## Calculated effective hole mass and band gap of crystals that contain oxygen

The following table holds the effective hole mass and band gap of 20 crystals that contain oxygen. The values come from calculations in GPAW with r2SCAN. The crystal structures were relaxed beforehand with PBEsol.

<table>
<tr><th>crystal</th><th>structure</th><th>hole mass (mₑ)</th><th>band gap (eV)</th></tr>
<tr><td>CaCrO4</td><td>I4_1/amd</td><td>4.735</td><td>2.53</td></tr>
<tr><td>Li2NbBiO6</td><td>Amm2</td><td>3.380</td><td>0.91</td></tr>
<tr><td>K2MoO4</td><td>spinel</td><td>3.015</td><td>4.92</td></tr>
<tr><td>AlInO3</td><td>R3c</td><td>2.763</td><td>3.10</td></tr>
<tr><td>SrMoO4</td><td>I4_1/a</td><td>2.500</td><td>4.05</td></tr>
<tr><td>GaInO3</td><td>R3m</td><td>2.285</td><td>0.90</td></tr>
<tr><td>LaYH2O4</td><td>Pm</td><td>2.214</td><td>4.49</td></tr>
<tr><td>ScTaO4</td><td>I-4m2</td><td>1.804</td><td>3.23</td></tr>
<tr><td>ZrSnO4</td><td>Cmmm</td><td>1.728</td><td>2.86</td></tr>
<tr><td>CsLiTa2O6</td><td>R3m</td><td>1.616</td><td>3.16</td></tr>
<tr><td>VAlO4</td><td>I4_1/a</td><td>1.491</td><td>2.19</td></tr>
<tr><td>AlInO3</td><td>P6_3/mmc</td><td>1.488</td><td>3.02</td></tr>
<tr><td>KLaHf2O6</td><td>Amm2</td><td>1.369</td><td>4.12</td></tr>
<tr><td>Ga2O3</td><td>R-3c</td><td>1.368</td><td>3.47</td></tr>
<tr><td>Sr2ZrHfO6</td><td>P4/m</td><td>1.267</td><td>4.06</td></tr>
<tr><td>ScAlO3</td><td>R3c</td><td>1.104</td><td>5.29</td></tr>
<tr><td>ScGaO3</td><td>R3m</td><td>0.730</td><td>2.61</td></tr>
<tr><td>ZnO</td><td>wurtzite</td><td>0.568</td><td>1.23</td></tr>
<tr><td>Li5SbO</td><td>F-43m</td><td>0.326</td><td>1.29</td></tr>
<tr><td>Li5AsO</td><td>F-43m</td><td>0.323</td><td>0.90</td></tr>
</table>

Within this table, knowing the band gap of a crystal does not indicate its effective hole mass.